The table lists the minimum direct gaps of 12 crystals that contain germanium, calculated with TPSS in VASP. All structures used here had first been relaxed with PBE. The column of mean atomic mass follows from the chemical formula and was not calculated.

| crystal | structure | minimum direct gap (eV) | mean atomic mass (u) |
|---|---|---|---|
| SiGeO4 | P2_1 | 4.053 | 27 |
| NbInGe2O6 | Amm2 | 2.950 | 45 |
| MgGeN2 | Pna2_1 | 2.596 | 31 |
| Mg2GeSn2O8 | C2/m | 2.353 | 37 |
| Sc2ZrGeO7 | Cmc2_1 | 2.021 | 33 |
| In2Ge2O7 | C2/m | 1.909 | 44 |
| Cs2CdFeGe6N6 | Fm-3m | 1.773 | 60 |
| Hf2GeO6 | Immm | 1.147 | 58 |
| ZrGeO4 | P-4m2 | 1.119 | 38 |
| SiGe2 | Pmn2_1 | 0.631 | 58 |
| Ge2Sn2Te3Se | Cm | 0.504 | 106 |
| RuGe | P2_13 | 0.245 | 87 |

The minimum direct gap and the mean atomic mass mostly move in opposite directions: crystals with a larger minimum direct gap usually show a lower mean atomic mass. The tendency does not hold for NbInGe2O6 and Sc2ZrGeO7. Although NbInGe2O6 has a larger minimum direct gap (2.950 eV, compared with 2.021 eV), its mean atomic mass is higher: 45 u against 33 u. Among the crystals, 7 contain oxygen. Their minimum direct gaps average 2.222 eV, those of the others 1.150 eV.